# Table of crystals that contain oxygen with band gaps

The table holds 14 crystals that contain oxygen. It lists their band gaps. FLEUR was used to compute these with PBEsol. A separate relaxation with LDA gave the crystal structures. The column for mean atomic mass needs no calculation. It follows directly from the formula.

```
crystal	structure	band gap (eV)	mean atomic mass (u)
AlGa2InO6	R3	2.87	37.72
SiO2	rutile	5.53	20.03
ScGaCu2O4	P-3m1	1.22	38.22
YAl3O6	R3	5.19	26.58
NaSrTa2O6	Cmmm	0.00	56.85
SnO2	rutile	1.13	50.24
Sr2ZrSnO6	P4/mmm	3.90	48.12
MgGa2O4	spinel	3.50	32.54
Ga2SeO2	I4/mmm	0.00	50.08
CaO	rock salt	3.52	28.04
Mg4CdHgO6	P2/m	1.24	42.18
Mg2TiGeO6	R3	3.37	26.51
HfGeO4	I-4m2	3.26	52.52
RuO2	rutile	0.00	44.36
```

The mean atomic mass mostly falls as the band gap grows. A few crystals may break this pattern. Sr2ZrSnO6 and AlGa2InO6 go against this tendency. Sr2ZrSnO6 has the larger band gap, 3.90 eV against 2.87 eV. Yet its mean atomic mass is higher, 48.12 u against 37.72 u. HfGeO4 and RuO2 are also an exception. HfGeO4 has the larger band gap, with 3.26 eV against 0.00 eV. Yet its mean atomic mass is higher, with 52.52 u against 44.36 u.